All values in the following table come from GFN1-xTB calculations in tblite 0.8.0 and give the transverse speed of sound, lattice parameter a and band gap of 9 crystals of space group Imm2.

| crystal | transverse speed of sound (km/s) | a (Å) | band gap (eV) |
|---|---|---|---|
| Si8GeC | 4.4 | 3.8358 | 0.181 |
| B3PN2 | 8.4 | 2.8138 | 3.205 |
| B5As2N3 | 6.4 | 2.9323 | 1.363 |
| SiC3 | 8.1 | 2.7711 | 0.788 |
| Si4SnC5 | 5.4 | 3.1821 | 1.807 |
| B3AsP2 | 5.9 | 3.2698 | 1.775 |
| B3P2N | 7.4 | 3.0332 | 2.079 |
| Ge9Sn | 2.5 | 4.1469 | 0.000 |
| Ge9Pb | 2.3 | 4.1735 | 0.000 |

Crystals with a higher transverse speed of sound mostly have a smaller lattice parameter a, although the trend is not strict. One exception to this is B3PN2, which has a higher transverse speed of sound than SiC3 (8.4 km/s against 8.1 km/s), yet its lattice parameter a of 2.8138 Å is larger than the 2.7711 Å of SiC3. B3PN2 shows the highest transverse speed of sound in this set, 8.4 km/s, and Ge9Pb the lowest, 2.3 km/s. Taken as a group, the 3 crystals that contain germanium have a mean transverse speed of sound of 3.1 km/s, the others one of 6.9 km/s.